The data cover 6 crystals of space group R3m. Their minimum optical phonon frequency, lattice parameter a and bulk modulus were computed in SIESTA 5.4.2 at the vdW-DF-C09 level.

```json
[
  {"crystal": "BiSb", "min. optical phonon at Γ (cm⁻¹)": 84.5, "a (Å)": 4.46, "bulk modulus (GPa)": 40},
  {"crystal": "Zn2AsI", "min. optical phonon at Γ (cm⁻¹)": 49.3, "a (Å)": 4.17, "bulk modulus (GPa)": 42},
  {"crystal": "InBSbP", "min. optical phonon at Γ (cm⁻¹)": 59.5, "a (Å)": 3.94, "bulk modulus (GPa)": 74},
  {"crystal": "GaBP2", "min. optical phonon at Γ (cm⁻¹)": 121.0, "a (Å)": 3.54, "bulk modulus (GPa)": 109},
  {"crystal": "Al2PN", "min. optical phonon at Γ (cm⁻¹)": 147.2, "a (Å)": 3.48, "bulk modulus (GPa)": 111},
  {"crystal": "ZnSiN2", "min. optical phonon at Γ (cm⁻¹)": 159.6, "a (Å)": 3.07, "bulk modulus (GPa)": 177}
]
```

The order by lattice parameter a is the exact reverse of the order by bulk modulus.